### Crystals that contain manganese and their calculated net spin moment per atom, volume per atom and formation energy

The table lists the net spin moment per atom, volume per atom and formation energy of 9 crystals that contain manganese, calculated with PBE+U in VASP.

```
crystal      structure  net moment per atom (μB)  volume per atom (Å³)  formation energy (eV/atom)
MnCoNi4O8        F-43m                      0.86                 10.37                       -1.25
Rb2Mn3AgF12       R-3m                      0.67                 16.53                       -2.73
CsMnSnO4        Pna2_1                      0.57                 20.78                       -1.86
Ta2MnZn2O8        C2/c                      0.00                 12.01                       -2.68
Ba2NaMn3O6        Fmmm                      0.83                 15.29                       -2.19
MnSn2Pb2O8      P2_1/m                      0.00                 15.61                       -1.62
MnPdAs2O7         C2/c                      0.00                 15.26                       -1.56
Mn2In6PtO8       Fm-3m                      0.00                 16.17                       -1.64
CsK2MnF7        P4/mbm                      0.27                 17.78                       -2.91
```

In this set, net spin moment per atom and formation energy do not appear to be related in any clear way.